The table lists the electron affinity, ionisation energy and surface energy of 12 films with (001) faces that contain oxygen, which we calculate with PBE in VASP 6.6.1.

| crystal | crystal structure | film | electron affinity (eV) | ionisation energy (eV) | surface energy (J/m²) |
|---|---|---|---|---|---|
| ZnWO4(001) | P2/c | 7.5 Å | 4.80 | 7.54 | 0.947 |
| ZrO2(001) | I4_1/amd | 8.1 Å | 2.69 | 5.94 | 1.086 |
| MgTa2O6(001) | P4_2/mnm | 9.3 Å | 4.94 | 7.57 | 1.835 |
| ZrHfO4(001) | P2_1 | 5.3 Å | 1.72 | 4.65 | 1.951 |
| MgTiO3(001) | C2/m | 11.8 Å | 5.56 | 7.98 | 0.728 |
| CaMoO4(001) | I4_1/a | 8.7 Å | 4.18 | 7.50 | 0.380 |
| Zr3HfO8(001) | Immm | 10.4 Å | 4.25 | 6.89 | 1.010 |
| NbAlO4(001) | C2/m | 12.4 Å | 3.57 | 6.83 | 0.665 |
| SrMgO2(001) | Pnma | 5.7 Å | 2.32 | 5.19 | 0.932 |
| Y2ZrCdO6(001) | P2_1/c | 8.6 Å | 3.21 | 5.39 | 1.155 |
| SrO(001) | rock salt | 7.8 Å | 1.26 | 3.58 | 0.515 |
| Al4SiO8(001) | C2/m | 7.4 Å | 4.17 | 6.51 | 1.490 |

Of all entries, MgTiO3(001) shows the largest electron affinity (5.56 eV) and SrO(001) the smallest electron affinity (1.26 eV). Crystals with a larger electron affinity mostly have a higher ionisation energy as well. The tendency does not hold for Zr3HfO8(001) and CaMoO4(001). Although Zr3HfO8(001) has the larger electron affinity of the two, 4.25 eV against 4.18 eV, its ionisation energy of 6.89 eV is lower than the 7.50 eV of CaMoO4(001).